### Calculated net spin moments per atom for crystals that contain silicon

This brief covers 9 crystals that contain silicon. The net spin moments per atom in the table come from my WC calculations in FLEUR MaX-R8.1. All calculations start from structures relaxed with PBEsol. Mean atomic masses come from the chemical formulas and are not part of the computed results.

\begin{tabular}{lrrr}
\hline
crystal & structure & net moment per atom (μB) & mean atomic mass (u) \\
\hline
Mn2SiO4 & spinel & 1.392 & 29 \\
Cr3Si & Fm-3m & 0.220 & 46 \\
CrCoSi & P6\_3/mmc & 0.564 & 46 \\
NbMnSi & P-62m & 0.210 & 59 \\
EuSi2 & P4\_132 & 2.324 & 69 \\
Co3Pd3Si2Ge & P-6 & 0.197 & 69 \\
NdPd2Si2 & I4/mmm & 0.672 & 83 \\
EuIn2Si2 & P4mm & 1.372 & 88 \\
VPdPtSi & Pmc2\_1 & 0.304 & 95 \\
\hline
\end{tabular}

For net spin moment per atom, the range runs from 0.197 μB for Co3Pd3Si2Ge up to 2.324 μB for EuSi2. I find no clear link between the net spin moment per atom and the mean atomic mass for these crystals. Mn2SiO4 and EuIn2Si2 share almost the same net spin moment per atom, at 1.392 μB and 1.372 μB, but their mean atomic mass differs, 29 u for Mn2SiO4 and 88 u for EuIn2Si2.